This table holds calculated bulk modulus, band gap and elastic constant C13 for 10 crystals of space group P6_3mc. The method was r2SCAN, and the program GPAW.

| crystal | bulk modulus (GPa) | band gap (eV) | C13 (GPa) |
|---|---|---|---|
| KSnSb | 24 | 0.6 | 14 |
| NaSnSb | 26 | 0.2 | 16 |
| KSnP | 32 | 1.2 | 16 |
| NaSnP | 34 | 0.9 | 16 |
| HgCdTe2 | 40 | 0.3 | 27 |
| HgZnTe2 | 44 | 0.5 | 28 |
| HgS | 58 | 0.0 | 43 |
| ZnHgS2 | 66 | 0.8 | 48 |
| Si2PbC3 | 170 | 0.8 | 54 |
| Si2SnC3 | 188 | 1.4 | 58 |

A higher elastic constant C13 mostly goes together with a higher bulk modulus in this table. Of all entries, Si2SnC3 has the highest bulk modulus (188 GPa) and KSnSb the lowest (24 GPa).